The surface energy and ionisation energy of films with (110) faces

The table below lists the surface energy and ionisation energy of 13 films with (110) faces, all calculated with AM05 in SIESTA.

| crystal | crystal structure | film | surface energy (J/m²) | ionisation energy (eV) |
|---|---|---|---|---|
| MgF2(110) | rutile | 13.1 Å | 0.669 | 8.57 |
| RbNaHI(110) | P4mm | 12.3 Å | 0.085 | 4.28 |
| BaO(110) | rock salt | 11.7 Å | 0.782 | 2.01 |
| Li2ClF(110) | P4/mmm | 16.5 Å | -0.201 | 7.22 |
| ZnSnSb2(110) | I-42d | 8.8 Å | 0.516 | 4.42 |
| InN(110) | zinc blende | 12.5 Å | 1.358 | 5.14 |
| ZrNF(110) | half-Heusler | 5.5 Å | 1.177 | 4.65 |
| NaBr(110) | rock salt | 4.2 Å | 0.222 | 6.01 |
| Ba2PtH6(110) | Cmce | 5.4 Å | 0.517 | 3.49 |
| GaAs(110) | zinc blende | 4.0 Å | 0.508 | 5.09 |
| ZnCl2(110) | I-42d | 8.3 Å | 0.252 | 7.53 |
| YSc2N3(110) | I4/mmm | 6.9 Å | 1.120 | 2.85 |
| HfO2(110) | I4_1/amd | 4.2 Å | 1.926 | 5.11 |

For surface energy, HfO2(110) sits at the upper end of the table with 1.926 J/m² and Li2ClF(110) at the lower end with -0.201 J/m². As far as this table goes, the ionisation energy and the surface energy seem to be unrelated. Averaged over the 3 crystals that contain nitrogen, the surface energy is 1.218 J/m². For the others, it is 0.528 J/m².